This table reports calculated mean nearest-neighbour distance, density of states near the Fermi level and work function for 9 films that contain zirconium. The calculations used PBEsol in the unnamed plane-wave code.

| crystal | crystal structure | film | mean nearest-neighbour distance (Å) | DOS within 0.2 eV of the Fermi level (states/eV per atom) | work function (eV) |
|---|---|---|---|---|---|
| ZrHfN2(110) | P4/mmm | 9.1 Å | 2.1988 | 0.40 | 2.22 |
| ZrHf2C3(10-10) | P-3m1 | 11.3 Å | 2.2074 | 0.48 | 3.86 |
| ZrHfTiN3(010) | Imm2 | 4.4 Å | 2.1401 | 0.49 | 2.67 |
| ZrHfSi2(100) | Pmn2_1 | 3.8 Å | 2.5548 | 0.60 | 4.01 |
| ZrTaNb2N4(11-20) | P3m1 | 7.5 Å | 2.0988 | 0.63 | 3.95 |
| ZrMoN2(11-20) | P-6m2 | 8.9 Å | 2.0993 | 0.66 | 3.77 |
| ZrHfTi2N2(100) | Cmmm | 7.0 Å | 2.0990 | 0.70 | 3.63 |
| Zr2S(11-20) | CdI2 type | 10.6 Å | 2.4940 | 0.87 | 3.40 |
| ZrMn2(10-10) | P6_3/mmc | 4.2 Å | 2.4466 | 1.39 | 3.56 |

ZrMn2(10-10) has the highest density of states near the Fermi level in the table (1.39 states/eV per atom), and ZrHfN2(110) the lowest density of states near the Fermi level (0.40 states/eV per atom). No clear relation between density of states near the Fermi level and mean nearest-neighbour distance is apparent in this table. Separating the 5 crystals that contain hafnium from the others gives mean density of states near the Fermi level values of 0.53 states/eV per atom and 0.89 states/eV per atom, respectively.